This table lists the densities of states near the Fermi level of 15 crystals that contain nitrogen, which I calculated with r2SCAN in GPAW 26.7.0. The mean atomic mass is not a result of the calculations. It follows directly from each formula.

| crystal | DOS within 0.2 eV of the Fermi level (states/eV per atom) | mean atomic mass (u) |
|---|---|---|
| KAu2BN2 (I4/mmm) | 0.30 | 78.6 |
| ZrTaNb2N4 (Pmm2) | 0.35 | 64.3 |
| TaNb4N5 (Amm2) | 0.08 | 62.3 |
| ZrRu3N4 (C2/m) | 0.48 | 56.3 |
| AlB3Sb2N2 (P3m1) | 0.18 | 41.4 |
| TiTa5N3 (Cm) | 0.30 | 110.5 |
| Ta4Ru2N3 (C2/m) | 0.56 | 107.6 |
| V4CN3 (Pm-3m) | 0.73 | 32.2 |
| AlIn3Sb2N2 (Cmm2) | 0.25 | 80.4 |
| BeSiN2 (P-6m2) | 0.07 | 16.3 |
| ZrHfTi2NbN5 (Imm2) | 0.40 | 52.8 |
| Na4OsSN2 (P4/mmm) | 0.15 | 42.8 |
| Sr2Tl2PN (Pmmm) | 0.46 | 104.8 |
| Ti3MoCN (Imm2) | 0.45 | 44.3 |
| Zr2Hf2NbC3N2 (Imm2) | 0.26 | 69.6 |

Across this table, the mean atomic mass shows no clear dependence on the density of states near the Fermi level. Of the crystals in the table, 3 contain carbon. Their mean density of states near the Fermi level is 0.48 states/eV per atom, while the others average 0.30 states/eV per atom. In this table V4CN3 reaches the highest density of states near the Fermi level, 0.73 states/eV per atom, while BeSiN2 has the lowest density of states near the Fermi level, 0.07 states/eV per atom.